### Crystals that contain rhenium: calculated mean nearest-neighbour distance, density, density of states near the Fermi level and formation energy

For each of 13 crystals that contain rhenium, we calculated the mean nearest-neighbour distance, density, density of states near the Fermi level and formation energy with PBE, using Quantum ESPRESSO. It is worth remembering that PBE usually gives slightly larger volumes than measured, and therefore slightly low densities. Some of the crystals considered here exist only on paper, and calculations like these do not show which of them can be made.

| crystal | structure | mean nearest-neighbour distance (Å) | density (g/cm³) | DOS within 0.2 eV of the Fermi level (states/eV per atom) | formation energy (eV/atom) |
|---|---|---|---|---|---|
| Re3W | P4/mmm | 2.7100 | 20.121 | 0.94 | 0.2010 |
| YRu2ReSi2 | Cmmm | 2.5609 | 9.011 | 0.82 | -0.5057 |
| ReW3 | P4_2/mmc | 2.5950 | 19.072 | 0.77 | 0.1231 |
| ReW4 | C2/m | 2.7303 | 19.260 | 0.71 | 0.0457 |
| ReMoB2 | I4_1md | 2.0913 | 12.314 | 0.58 | -0.2900 |
| PdIrRe6 | P-6m2 | 2.6980 | 19.854 | 0.50 | -0.1421 |
| BaReO3 | P6_3/mmc | 2.1966 | 7.992 | 0.50 | -1.8854 |
| Li2ReMoO6 | R-3 | 1.9658 | 6.216 | 0.45 | -1.8780 |
| TiReB | Fmmm | 2.3459 | 11.504 | 0.42 | -0.6000 |
| Re2N | P6_3/mmc | 2.1773 | 18.441 | 0.37 | 0.0173 |
| RePC | Pmm2 | 1.8272 | 9.908 | 0.33 | 0.6903 |
| Ag2ReMoO6 | R-3 | 2.0777 | 8.293 | 0.29 | -1.1754 |
| Na2ReMoO6 | R-3 | 2.0755 | 6.025 | 0.28 | -1.8690 |

The highest formation energy in the table, 0.6903 eV/atom, is found for RePC. At the other end, BaReO3 has the lowest formation energy, -1.8854 eV/atom. Sorting the table by density shows the formation energy mostly increasing along with it. The rule does not hold for every pair. Although PdIrRe6 has the higher density (19.854 g/cm³, compared with 9.908 g/cm³ for RePC), its formation energy of -0.1421 eV/atom is lower than the 0.6903 eV/atom of RePC.